Results for crystals of three elements: Drude plasma energy and Poisson's ratio

Listed below are the Drude plasma energy and Poisson's ratio of 14 crystals of three elements, each of them calculated at the PBEsol level with the unnamed plane-wave code.

```
crystal                Drude plasma energy (eV)  Poisson's ratio
Ti2TaW (Heusler)                          7.793             0.40
ZrTaCu2 (P-6m2)                           4.312             0.37
TiTaCu (P4/nmm)                           5.254             0.32
Ti2CuRh (P4mm)                            3.609             0.33
TaNbC2 (R-3m)                             7.223             0.23
SrMgSi (P-6m2)                            2.085             0.24
InAg2Au (P4/mmm)                          8.315             0.40
Al2CuRh (Heusler)                         7.324             0.35
Sc3AlCu2 (P4/mmm)                         3.817             0.28
AlCuAu (half-Heusler)                     9.016             0.49
Ti2AlAg (P3m1)                            2.619             0.29
TiAlNi2 (Heusler)                         4.265             0.33
La3Sb2S (P-3m1)                           2.833             0.27
InNi2Au (P4/mmm)                          3.532             0.33
```

There is a general tendency for the Poisson's ratio to increase along with the Drude plasma energy: a higher Drude plasma energy usually goes together with a higher Poisson's ratio. The comparison between TaNbC2 and InNi2Au does not fit this picture. The Drude plasma energy of TaNbC2 is 7.223 eV, higher than the 3.532 eV of InNi2Au, but the Poisson's ratio of TaNbC2 is lower, at 0.23 compared with 0.33.

The highest Poisson's ratio in the table is found for AlCuAu, namely 0.49, and the lowest for TaNbC2, namely 0.23. Taken as a group, the 3 crystals that contain gold show a mean Poisson's ratio of 0.41, compared with 0.31 for the others.